### Computed net spin moments per atom for crystals that contain nickel

For 8 crystals that contain nickel I calculated net spin moments per atom with rSCAN. The runs were done in VASP, and the results are in the table. The mean atomic mass is not a calculated result. It follows directly from the formula.

| crystal | structure | net moment per atom (μB) | mean atomic mass (u) |
|---|---|---|---|
| YNi3Rh2 | P6/mmm | 0.42 | 78.47 |
| CoNiW2 | P4/mmm | 0.48 | 121.33 |
| Fe5CoNi2B8 | Pm | 0.60 | 33.88 |
| FeNiSn2 | P6/mmm | 0.64 | 87.99 |
| CoNiRu2 | P4/mmm | 0.64 | 79.94 |
| Ni3Pt | Cu3Au type | 0.69 | 92.79 |
| Co3Ni3Pt2 | P-4m2 | 1.14 | 92.88 |
| FeNi3 | Cu3Au type | 1.31 | 57.98 |

Of all entries, FeNi3 has the largest net spin moment per atom, at 1.31 μB. YNi3Rh2 has the smallest, at 0.42 μB. Sorted by mean atomic mass, the net spin moment per atom values are scattered without a clear pattern. Ni3Pt and Co3Ni3Pt2 have nearly the same mean atomic mass (92.79 u and 92.88 u) but clearly different net spin moment per atom (0.69 μB and 1.14 μB).